# Calculated elastic constant C11, Poisson's ratio and Young's modulus of crystals with the cubic perovskite structure that contain oxygen

The table lists the elastic constant C11, Poisson's ratio and Young's modulus of 14 crystals with the cubic perovskite structure that contain oxygen, calculated with PET-OMat-S in UPET 0.3.1.

```
crystal,C11 (GPa),Poisson's ratio,Young's modulus (GPa)
ScTiO3,351,0.371,148.46
VAlO3,345,0.296,235.28
SrHfO3,336,0.249,244.34
YTiO3,332,0.384,124.90
CaTiO3,326,0.256,254.11
NbPbO3,315,0.345,163.09
SmAgO3,290,0.377,112.36
BaZrO3,284,0.243,227.55
SnPbO3,259,0.268,200.58
SmAuO3,251,0.443,49.28
BaRuO3,232,0.298,182.69
LaTlO3,227,0.362,105.02
BaPbO3,201,0.244,154.59
MoPbO3,198,0.375,116.11
```

SmAuO3 has the highest Poisson's ratio, 0.443, while BaZrO3 has the lowest, 0.243. A higher Poisson's ratio is, as a rule, accompanied by a lower Young's modulus. VAlO3 departs from this pattern relative to BaPbO3. Its Poisson's ratio is higher, 0.296 against 0.244, while its Young's modulus is higher, 235.28 GPa against 154.59 GPa.